**Summary of maximum zone-centre phonon frequency without LO shift, density and volume per atom for crystals of space group I-4m2 that contain oxygen**

Listed below are 11 crystals of space group I-4m2 that contain oxygen together with their maximum zone-centre phonon frequency without LO shift, density and volume per atom. These values were obtained from MACE-MPA-0+D3(BJ) calculations in MACE. The mean atomic mass is not a calculated result. It follows directly from the chemical formula.

| crystal | max. phonon at Γ, no LO shift (cm⁻¹) | density (g/cm³) | volume per atom (Å³) | mean atomic mass (u) |
|---|---|---|---|---|
| ZrSiO4 | 771 | 4.36 | 11.6 | 30.55 |
| NbAlSi2O8 | 1033 | 4.24 | 9.9 | 25.34 |
| YNbSi2O8 | 1014 | 4.46 | 11.3 | 30.50 |
| Ge2CO2 | 662 | 5.05 | 12.4 | 37.85 |
| Sn2CO2 | 573 | 6.30 | 14.8 | 56.29 |
| Pb2CO2 | 512 | 9.06 | 16.8 | 91.68 |
| BaCu4PbO4 | 577 | 7.02 | 15.7 | 66.27 |
| LaNbSi2O8 | 1006 | 4.78 | 12.0 | 34.66 |
| ZrHfO4 | 569 | 6.40 | 14.4 | 55.62 |
| ZrGeO4 | 697 | 4.94 | 12.8 | 37.98 |
| Hf2SiPbO8 | 912 | 8.04 | 12.4 | 60.02 |

In general, crystals with a higher mean atomic mass also have a higher density, although the relation is not strict. The tendency is not followed by ZrSiO4 and YNbSi2O8. Here ZrSiO4 has the higher mean atomic mass, 30.55 u compared with 30.50 u, while its density of 4.36 g/cm³ is lower than the value of 4.46 g/cm³ for YNbSi2O8. For reference, density is given by the mean atomic mass over the volume per atom. Expressing mass in u and volume in Å³ and multiplying by 1.6605 yields the density in g/cm³.